Calculated change in volume per atom, distance to the site's neighbours, density of states near the Fermi level and substitution energy of point defects in crystals that contain carbon

This table gathers change in volume per atom, distance to the site's neighbours, density of states near the Fermi level and substitution energy for 10 point defects in crystals that contain carbon. All of them came from PBE calculations run in VASP 6.6.1.

| crystal | crystal structure | defect | change in volume (%) | mean distance to neighbours (Å) | DOS within 0.4 eV of the Fermi level (states/eV per atom) | substitution energy (eV) |
|---|---|---|---|---|---|---|
| ZrC | rock salt | N-doped, cell of 32 atoms | -0.415 | 2.35 | 0.2 | -2.08 |
| ZrWC | P3m1 | Ti-doped, cell of 27 atoms | -1.346 | 2.18 | 0.5 | -0.16 |
| Nb2GaC | P6_3/mmc | B-doped, cell of 32 atoms | 0.499 | 2.22 | 0.4 | 0.26 |
| LaB4C2 | Amm2 | Cl-doped, cell of 28 atoms | 13.320 | 2.61 | 0.1 | 0.95 |
| HfTiC2 | Pmmn | Mo-doped, cell of 32 atoms | -0.186 | 2.21 | 0.2 | 1.28 |
| HfNbC2 | Pmmm | Y-doped, +0.8% biaxial strain in the (100) plane, cell of 32 atoms | 0.743 | 2.36 | 0.3 | 1.77 |
| Ti2CS | P6_3/mmc | As-doped, cell of 32 atoms | 4.210 | 2.41 | 0.4 | 2.02 |
| Hf5C2N3 | C2/m | S-doped, cell of 30 atoms | 3.077 | 2.47 | 0.2 | 2.34 |
| Hf2TiC3 | P-3m1 | Mn-doped, cell of 24 atoms | -1.038 | 2.20 | 0.2 | 2.69 |
| HfC | rock salt | Si-doped, cell of 54 atoms | 1.752 | 2.48 | 0.2 | 3.06 |

The change in volume per atom ranged from -1.346 % for Ti-doped ZrWC to 13.320 % for Cl-doped LaB4C2. Broadly, the crystals with the larger changes in volume per atom were also those with the larger distances to the site's neighbours. Not every pair followed this tendency. As-doped Ti2CS had the larger change in volume per atom (4.210 % against 1.752 % for Si-doped HfC), yet its distance to the site's neighbours was smaller: 2.41 Å against 2.48 Å.